For 10 films that contain cobalt, work function and density of states near the Fermi level were calculated with VASP at the PBE level, and the results are collected below. These results rest on structures relaxed earlier with LDA.

```
crystal         crystal structure                   film  work function (eV)  DOS within 0.2 eV of the Fermi level (states/eV per atom)
Co2C(001)                    Pnnm                  4.2 Å               5.063                                                       1.74
MnCo2Si(110)              Heusler                  3.9 Å               4.648                                                       0.87
CoRe3(10-10)             P6_3/mmc                  9.2 Å               4.680                                                       0.88
AlCo(110)               CsCl type                  3.9 Å               4.705                                                       1.44
Al3Co(111)             Cu3Au type                  4.3 Å               4.470                                                       0.75
TiCoNiSi6(100)               I4mm                  7.2 Å               4.694                                                       0.41
CoRe2W(10-10)                   –  9 Å, W at the surface               4.498                                                       1.12
AlCoW(0001)                P3_112                  8.5 Å               4.546                                                       0.68
CoNiSiGe(110)                P4mm                  4.4 Å               4.790                                                       0.79
LaCo2Ge(11-20)               R-3m                  4.0 Å               3.353                                                       0.97
```

Ranked by density of states near the Fermi level, Co2C(001) stands at the top with 1.74 states/eV per atom and TiCoNiSi6(100) at the bottom with 0.41 states/eV per atom. Here, work function seems unrelated to density of states near the Fermi level. The 3 crystals that contain silicon have a mean density of states near the Fermi level of 0.69 states/eV per atom, and the others one of 1.08 states/eV per atom.